We list 8 point defects in crystals that contain carbon in the table below. Each row shows the substitution energy and distance to the site's neighbours of one crystal. These values were computed with PET-OMAD-S+D3(BJ) in UPET 0.3.1.

| crystal | crystal structure | defect | substitution energy (eV) | mean distance to neighbours (Å) |
|---|---|---|---|---|
| SiC | P6_3mc | In-doped, cell of 48 atoms | 4.338 | 2.099 |
| C | – | As-doped, sheet, cell of 54 atoms | 4.134 | 1.889 |
| Si7Ge2C3 | Cm | Bi-doped, cell of 36 atoms | 1.886 | 2.578 |
| Si7Ge6C | R3 | Al-doped, cell of 28 atoms | 0.529 | 2.407 |
| GeC | P3m1 | Al-doped, cell of 30 atoms | 0.169 | 1.991 |
| Si5SnC6 | R3 | N-doped, cell of 24 atoms | -1.022 | 1.968 |
| GeSiC2 | P-6m2 | N-doped, cell of 36 atoms | -1.293 | 1.802 |
| Ti4GeC3 | P-43m | As-doped, cell of 32 atoms | -1.821 | 2.380 |

Among these crystals, the distance to the site's neighbours is largest for Bi-doped Si7Ge2C3 (2.578 Å). It is smallest for N-doped GeSiC2 (1.802 Å). In this table, the substitution energy and the distance to the site's neighbours show no clear relation. The 5 crystals that contain germanium have a mean distance to the site's neighbours of 2.232 Å. The remaining crystals have a mean of 1.985 Å.

All defects here carry no charge. The energies refer to exchanging atoms with the pure elements.